Using PBEsol in Quantum ESPRESSO, we calculated the electron affinity, band gap and mean nearest-neighbour distance of 17 films that contain chlorine, and the results are listed below.

\begin{tabular}{lrrrrr}
\hline
crystal & crystal structure & film & electron affinity (eV) & band gap (eV) & mean nearest-neighbour distance (Å) \\
\hline
CsCl(001) & rock salt & 10.4 Å & 1.101 & 4.743 & 3.4091 \\
LiCl(001) & rock salt & 7.6 Å & 1.184 & 5.837 & 2.4775 \\
Sr2Ca3Cl10(001) & – & 10 Å, Sr at the surface & 1.495 & 4.737 & 2.7117 \\
KClO3(010) & – & 8 Å, O at the surface & 1.600 & 5.036 & 1.7371 \\
Li4NCl(11-20) & R-3m & 5.4 Å & 1.621 & 1.404 & 1.9833 \\
BaCSNCl(010) & P2\_1/m & 9.1 Å & 1.762 & 3.954 & 1.9506 \\
BaCl2(111) & fluorite & 4.2 Å & 1.835 & 5.196 & 3.1523 \\
CsSrCl3(110) & Cmcm & 12.4 Å & 1.975 & 4.724 & 2.9138 \\
Na3YCl6(11-20) & R-3 & 14.1 Å & 2.472 & 4.556 & 2.6268 \\
K3S2Cl3O7(010) & – & 8 Å, S at the surface & 2.763 & 3.399 & 1.7995 \\
Li2AgCl3(010) & Immm & 7.9 Å & 2.781 & 2.979 & 2.5254 \\
Ca2SbCl(11-20) & P3m1 & 6.9 Å & 2.873 & 1.018 & 2.7941 \\
K3Se2Cl3O7(010) & – & 8 Å, Se at the surface & 3.377 & 2.409 & 1.8223 \\
InCl(001) & – & 9 Å, In at the surface & 3.436 & 1.707 & 2.7862 \\
CuCl(110) & – & 9 Å, Cl at the surface & 4.126 & 1.129 & 2.2468 \\
Cd2PCl(11-20) & P3m1 & 6.5 Å & 4.266 & 1.166 & 2.4807 \\
AgCl(110) & rock salt & 15.4 Å & 4.707 & 0.826 & 2.6627 \\
\hline
\end{tabular}

For band gap, the extremes are LiCl(001) (5.837 eV), with the largest value, and AgCl(110) (0.826 eV), with the smallest value. In most cases, the crystals with a larger band gap show a smaller electron affinity. Exceptions exist. For Na3YCl6(11-20), the band gap is 4.556 eV and the electron affinity 2.472 eV, for Li4NCl(11-20) they are 1.404 eV and 1.621 eV, so the band gap of Na3YCl6(11-20) is larger while its electron affinity is larger.